We calculated the effective hole mass and minimum direct gap of 6 crystals of space group Pna2_1 with GLLB-SC, using GPAW 26.7.0. The results are summarized in the table. All geometries had been relaxed with PBEsol prior to the calculations reported here. The mean atomic mass comes from the formula of each crystal rather than from the calculations.

| crystal | hole mass (mₑ) | mean atomic mass (u) | minimum direct gap (eV) |
|---|---|---|---|
| MgGeAs2 | 0.26 | 61.69 | 1.697 |
| MgSiAs2 | 0.35 | 50.56 | 2.703 |
| NbAsO4 | 2.64 | 38.64 | 4.883 |
| MgGeN2 | 0.71 | 31.24 | 4.708 |
| LiGaO2 | 1.31 | 27.17 | 6.059 |
| MgSiN2 | 1.52 | 20.10 | 7.061 |

Among these crystals, NbAsO4 has the largest effective hole mass (2.64 mₑ) and MgGeAs2 the smallest (0.26 mₑ). In most cases, a crystal whose effective hole mass is larger also has a larger minimum direct gap. Compare NbAsO4 with LiGaO2: the effective hole mass is 2.64 mₑ for NbAsO4 and 1.31 mₑ for LiGaO2, so NbAsO4 has the larger effective hole mass. Its minimum direct gap, however, is smaller, 4.883 eV against 6.059 eV.